We report the transverse speed of sound and longitudinal speed of sound of 11 elemental crystals. All values were computed with GFN1-xTB in tblite 0.8.0.

```
crystal  structure  transverse speed of sound (km/s)  longitudinal speed of sound (km/s)
C         P6_3/mmc                            11.984                              18.425
Ti             fcc                             3.745                               7.333
W              bcc                             2.820                               5.152
Ge        P4_32_12                             2.667                               4.521
Ge        I4_1/amd                             2.557                               4.788
Ge             R-3                             2.513                               4.420
Ge            Ia-3                             2.511                               4.495
Ge          I4/mmm                             2.377                               4.619
Ir             hcp                             1.832                               3.813
Rh             hcp                             1.815                               4.526
Ag             hcp                             1.622                               3.928
```

Crystals with a higher longitudinal speed of sound tend to have a higher transverse speed of sound. The trend is not strict. Rh and Ge (R-3) form an exception. Rh leads in longitudinal speed of sound, with 4.526 km/s against 4.420 km/s. Its transverse speed of sound is lower nonetheless, with 1.815 km/s against 2.513 km/s. Among these crystals, the transverse speed of sound is highest for C (11.984 km/s). It is lowest for Ag (1.622 km/s).